The densities of states near the Fermi level of crystals of space group I4/mmm

The table below lists the densities of states near the Fermi level of 9 crystals of space group I4/mmm, as calculated with LDA+SOC in FLEUR. The crystal structures had been relaxed with r2SCAN before these calculations were made. Unlike the other columns, the mean atomic mass was taken from the formula rather than calculated.

| crystal | mean atomic mass (u) | DOS within 0.2 eV of the Fermi level (states/eV per atom) |
|---|---|---|
| Ta3W2 | 182.11 | 0.87 |
| Ta3Mo2 | 146.95 | 0.86 |
| Ta3Nb2 | 145.73 | 1.51 |
| Ti2Ta3 | 127.72 | 1.87 |
| SrPd2As2 | 90.06 | 0.40 |
| WSi2 | 80.00 | 0.08 |
| TaSi2 | 79.04 | 0.28 |
| SrCu2As2 | 72.91 | 0.39 |
| MoSi2 | 50.71 | 0.08 |

A mean density of states near the Fermi level of 1.08 states/eV per atom was found for the 5 crystals that contain tantalum, against 0.24 states/eV per atom for the rest. The table showed a tendency for the density of states near the Fermi level to be higher in crystals where the mean atomic mass was higher. This tendency did not hold for Ta3W2 and Ti2Ta3. Although Ta3W2 had the higher mean atomic mass (182.11 u against 127.72 u), its density of states near the Fermi level of 0.87 states/eV per atom was lower than the 1.87 states/eV per atom of Ti2Ta3.